In this example, 7 crystals that contain potassium are compared. Their band gaps were calculated with LDA, using ABINIT. The crystal structures used here had been relaxed beforehand with a different method, PBEsol. The mean atomic mass is not calculated in the same way as the other columns. It is obtained from the formula alone.

| crystal | structure | mean atomic mass (u) | band gap (eV) |
|---|---|---|---|
| K3NaCr2O8 | P-3m1 | 26.6 | 3.0 |
| KSbO3 | R-3 | 41.8 | 2.7 |
| KBaZrNbO6 | F-43m | 45.7 | 2.3 |
| KTi2BiO6 | Pmm2 | 44.0 | 2.6 |
| K4HgP2 | R-3m | 59.8 | 0.9 |
| KAg2PS4 | I-42m | 51.8 | 1.1 |
| KBaNbPbO6 | F-43m | 57.3 | 1.4 |

For K3NaCr2O8, the band gap is largest in the table, at 3.0 eV. For K4HgP2, it is smallest, at 0.9 eV. In general, the mean atomic mass tends to be lower where the band gap is larger. This is a tendency, not a strict rule. An exception to this tendency is formed by KBaNbPbO6 and KAg2PS4. The band gap of KBaNbPbO6 is larger (1.4 eV against 1.1 eV), yet its mean atomic mass (57.3 u) is higher than that of KAg2PS4 (51.8 u). With LDA, band gaps usually come out smaller than those found by measurement.